Computed maximum zone-centre phonon frequency without LO shift, mean nearest-neighbour distance and density of states near the Fermi level of crystals that contain tellurium

Collected below are the maximum zone-centre phonon frequency without LO shift, mean nearest-neighbour distance and density of states near the Fermi level of 12 crystals that contain tellurium, obtained from r2SCAN+D3(BJ) calculations carried out with the unnamed code.

| crystal | structure | max. phonon at Γ, no LO shift (cm⁻¹) | mean nearest-neighbour distance (Å) | DOS within 0.2 eV of the Fermi level (states/eV per atom) |
|---|---|---|---|---|
| TeO2 | Aea2 | 642.19 | 1.90 | 0.026 |
| VTe2 | P6_3/mmc | 301.13 | 2.70 | 0.155 |
| HfTe2 | CdI2 type | 181.91 | 2.88 | 0.160 |
| Zr3Te5Se | R3 | 225.03 | 2.80 | 0.172 |
| In2Te3 | R-3m | 155.67 | 2.93 | 0.225 |
| ZrSnTe4 | P-3m1 | 211.91 | 2.92 | 0.250 |
| ZrTe2 | R-3m | 224.56 | 2.90 | 0.254 |
| HfTiTe6 | Pm | 256.41 | 2.84 | 0.273 |
| SiTe2 | CdI2 type | 333.56 | 2.71 | 0.397 |
| Ti3Te5Se | R3 | 277.58 | 2.66 | 0.398 |
| TiTe2 | R3m | 274.87 | 2.78 | 0.539 |
| NbTe2 | R3m | 239.16 | 2.80 | 0.930 |

In this set, knowing the maximum zone-centre phonon frequency without LO shift of a crystal says little about its density of states near the Fermi level. The density of states near the Fermi level ranges from 0.026 states/eV per atom for TeO2 to 0.930 states/eV per atom for NbTe2.